# Calculated maximum gap near the Fermi level and maximum atomic spin moment for point defects in crystals that contain lead

For 10 point defects in crystals that contain lead we calculated the maximum gap near the Fermi level and maximum atomic spin moment with PBE, using VASP, and the results are collected in the following table.

```
crystal        crystal structure                                            defect  max. gap near the Fermi level (eV)  max. spin moment of an atom (μB)
Fe2PbAs2H2O10               C2/m                                            25% Pt                                 0.2                             3.962
BaAl4PbTe8                  P422        Al vacancy (site 2 of 2), cell of 27 atoms                                 0.6                             0.172
Li4PbSe2I2                P4/mmm                        Te-doped, cell of 36 atoms                                 0.7                             0.067
Pb5TeS4                     R-3m        Pb vacancy (site 2 of 3), cell of 29 atoms                                 0.9                             0.000
Ca2PbO4                     Pbam                      Pb vacancy, cell of 27 atoms                                 1.1                             0.580
SrTi2PbO6                   Pmm2                                           8.33% N                                 1.2                             0.467
Cs2PbCl6                   Fm-3m                        Ga-doped, cell of 36 atoms                                 2.4                             0.115
PbICl                       Pnma                         S-doped, cell of 24 atoms                                 2.5                             0.215
BaSn2PbF8                      –  F vacancy (site 4 of 4), sheet, cell of 23 atoms                                 2.7                             0.336
PbClF                   P6_3/mmc                                           12.5% O                                 2.8                             0.666
```

In this table the maximum gap near the Fermi level and the maximum atomic spin moment are not related in any clear way. The maximum atomic spin moment spans from 0.000 μB for the Pb vacancy in Pb5TeS4 to 3.962 μB for Fe2PbAs2H2O10 with 25% Pt.